Calculated outward shift of the neighbours, maximum shift of a host atom and density of states near the Fermi level of point defects in crystals that contain copper

For 10 point defects in crystals that contain copper, the outward shift of the neighbours, maximum shift of a host atom and density of states near the Fermi level were calculated with PBEsol using VASP 6.6.1, and the results are collected in the following table.

| crystal | crystal structure | defect | mean outward shift of neighbours (Å) | max. shift of a host atom (Å) | DOS within 0.4 eV of the Fermi level (states/eV per atom) |
|---|---|---|---|---|---|
| Al2CoCu | P4/mmm | Cu-on-Co antisite, cell of 32 atoms | 0.04 | 0.036 | 0.397 |
| Cu3Pt | Cu3Au type | Cu-on-Pt antisite, cell of 32 atoms | -0.03 | 0.031 | 0.366 |
| Ta2Cu3Ag | P3m1 | Ag-on-Ta antisite (next to 6 Cu and 6 Ta), cell of 24 atoms | 0.00 | 0.070 | 0.554 |
| TiAlCu6 | Pmm2 | Cu-on-Al antisite, cell of 32 atoms | -0.01 | 0.026 | 0.481 |
| CuTe | – | Te vacancy, sheet, cell of 31 atoms | 0.11 | 0.926 | 0.388 |
| ZrCu5 | F-43m | Cu vacancy (16-fold site), cell of 23 atoms | 0.00 | 0.026 | 0.503 |
| CuAu3 | Cu3Au type | Cu vacancy, cell of 31 atoms | -0.02 | 0.015 | 0.280 |
| CuAgRu | I4mm | Cu-on-Ru antisite, cell of 27 atoms | -0.01 | 0.136 | 0.798 |
| AlCuIr | Pmmm | Ir vacancy, cell of 23 atoms | -0.05 | 0.061 | 0.379 |
| Al3Cu2 | Immm | Al vacancy (next to 7 Al and 5 Cu), cell of 34 atoms | -0.06 | 0.261 | 0.354 |

Knowing the maximum shift of a host atom of a crystal in this table does not allow a reliable guess at its density of states near the Fermi level. The largest maximum shift of a host atom in the table belongs to the Te vacancy in CuTe (0.926 Å), while the Cu vacancy in CuAu3 has the smallest (0.015 Å).